Density, band gap and lattice parameter a in crystals of space group Pc that contain silicon

This table covers 10 crystals of space group Pc that contain silicon. It shows density, band gap and lattice parameter a. Each value is a PBEsol result from VASP 6.6.1.

```
crystal      density (g/cm³)  band gap (eV)  a (Å)
Ag2HgSiO4               7.53            0.0   5.39
ZnSiSbAs                4.99            0.5   7.02
MgZnSi2N4               4.00            3.5   5.02
Zn2SiGeP4               3.84            1.0   6.23
Si6GeSn4C               4.61            0.0   5.75
ZrHf3Si4                9.11            0.0   6.44
Li2BeSiO4               2.69            6.0   4.70
BaHg2Si2Se7             5.48            1.1   7.10
ZnAg2SiO4               6.06            0.6   5.52
Ti2SiGe3                6.28            0.0   6.05
```

There is a tendency here. Crystals with a larger band gap mostly show a lower density. Not every crystal fits. ZnAg2SiO4 has a larger band gap than Si6GeSn4C (0.6 eV against 0.0 eV), but a higher density (6.06 g/cm³ against 4.61 g/cm³).

With PBEsol, calculated band gaps tend to be smaller than measured values.